Here we look at 8 crystals of space group P-1. Their Poisson's ratio, density and transverse speed of sound were calculated with SevenNet-0, using SevenNet, and are collected in the table.

\begin{tabular}{lrrr}
\hline
crystal & Poisson's ratio & density (g/cm³) & transverse speed of sound (km/s) \\
\hline
Cs3Mg3Br5Cl4 & 0.300 & 3.557 & 1.5 \\
Sc8AlGaN10 & 0.275 & 4.495 & 4.9 \\
KNaGa2O4 & 0.312 & 4.653 & 3.2 \\
La2C2BrN4Cl & 0.329 & 4.688 & 2.4 \\
HfSi2GeO8 & 0.263 & 6.329 & 4.5 \\
VBi2SbO8 & 0.278 & 7.410 & 2.7 \\
LaLuTa2O8 & 0.322 & 8.541 & 2.5 \\
NbMo3 & 0.421 & 9.590 & 2.0 \\
\hline
\end{tabular}

The highest transverse speed of sound in the table is that of Sc8AlGaN10, at 4.9 km/s. At the other end stands Cs3Mg3Br5Cl4, with 1.5 km/s. If we order the crystals by transverse speed of sound, the Poisson's ratio mostly falls along the list. Not every pair follows this. Although La2C2BrN4Cl has a higher transverse speed of sound than Cs3Mg3Br5Cl4 (2.4 km/s against 1.5 km/s), its Poisson's ratio is higher (0.329 against 0.300).